The mean nearest-neighbour distance and formation energy of crystals of four elements

For 13 crystals of four elements, the mean nearest-neighbour distance and formation energy were calculated with PBE using GPAW, and the results are gathered in the following table. Whereas the other quantities were calculated, the mean atomic mass is obtained directly from the formula of each crystal. It should be kept in mind that such calculations do not establish whether every one of these crystals can be synthesised, and some are known only as hypothetical structures.

| crystal | structure | mean nearest-neighbour distance (Å) | formation energy (eV/atom) | mean atomic mass (u) |
|---|---|---|---|---|
| Ba2AgAuBi2 | P-3m1 | 3.1598 | −0.74 | 166 |
| ZnHgPb6Se8 | P2/m | 2.7702 | −0.47 | 134 |
| Cs2Au2I3Cl3 | Fmm2 | 2.7938 | −0.98 | 115 |
| ScGeSbTe4 | I-4m2 | 2.9537 | −0.40 | 107 |
| Cd4Hg2Se5S | P3m1 | 2.6622 | −0.49 | 106 |
| Na2Tl2PBr | P4mm | 2.9071 | −0.45 | 94 |
| Nb4BPTe2 | P-3m1 | 2.5142 | −0.49 | 84 |
| In2Cu2Se3S | C2 | 2.4220 | −0.46 | 78 |
| Zn4TeSeS2 | Cm | 2.4116 | −0.67 | 67 |
| Cu2GeAsP | P4mm | 2.5026 | 0.14 | 61 |
| Al3Fe3Se4O4 | R3m | 2.0932 | −0.94 | 45 |
| NaLaTi2O6 | I-42m | 2.0783 | −3.00 | 35 |
| K2Al2SO3 | R-3m | 2.2131 | −2.14 | 27 |

The largest mean nearest-neighbour distance in the table is found for Ba2AgAuBi2, namely 3.1598 Å, and the smallest for NaLaTi2O6, namely 2.0783 Å. The mean atomic mass and the mean nearest-neighbour distance broadly move together in this set, so that crystals with a higher mean atomic mass mostly show a larger mean nearest-neighbour distance as well. The comparison between ZnHgPb6Se8 and ScGeSbTe4 does not fit this picture. The mean atomic mass of ZnHgPb6Se8 is 134 u, higher than the 107 u of ScGeSbTe4, but the mean nearest-neighbour distance of ZnHgPb6Se8 is smaller, at 2.7702 Å compared with 2.9537 Å.